**Table of minimum direct gap, ionisation energy and electron affinity for films with (010) faces that contain oxygen**

For 9 films with (010) faces that contain oxygen, the minimum direct gap, ionisation energy and electron affinity were calculated with rSCAN, using VASP 6.6.1. The results are given in the table below. The structures entering these calculations were taken from an earlier relaxation with PBEsol.

| crystal | crystal structure | film | minimum direct gap (eV) | ionisation energy (eV) | electron affinity (eV) |
|---|---|---|---|---|---|
| HfO2(010) | P2_1/c | 10.3 Å | 2.19 | 3.803 | 1.61 |
| Na2SO4(010) | Fddd | 9.8 Å | 5.17 | 7.011 | 1.84 |
| Li2HfO3(010) | C2/c | 13.4 Å | 3.64 | 5.756 | 2.12 |
| Bi2O3(010) | P2_1/c | 8.1 Å | 2.99 | 5.315 | 2.57 |
| TiSiN2O(010) | Cc | 11.6 Å | 2.14 | 5.465 | 3.33 |
| CsRbCu2O4(010) | Amm2 | 7.6 Å | 0.97 | 3.959 | 3.38 |
| TaVO5(010) | P2_1/m | 3.7 Å | 2.12 | 7.226 | 5.13 |
| SiGeO4(010) | Cmmm | 15.3 Å | 2.74 | 8.086 | 5.41 |
| TiO2(010) | Pbca | 13.8 Å | 2.67 | 8.221 | 5.55 |

As a general tendency, the electron affinity is larger where the ionisation energy is higher. The tendency does not hold for every pair. For Na2SO4(010), the ionisation energy is higher than for CsRbCu2O4(010) (7.011 eV and 3.959 eV), but the electron affinity is smaller (1.84 eV and 3.38 eV). Among these crystals, the ionisation energy of TiO2(010) is the highest, at 8.221 eV. That of HfO2(010) is the lowest, at 3.803 eV.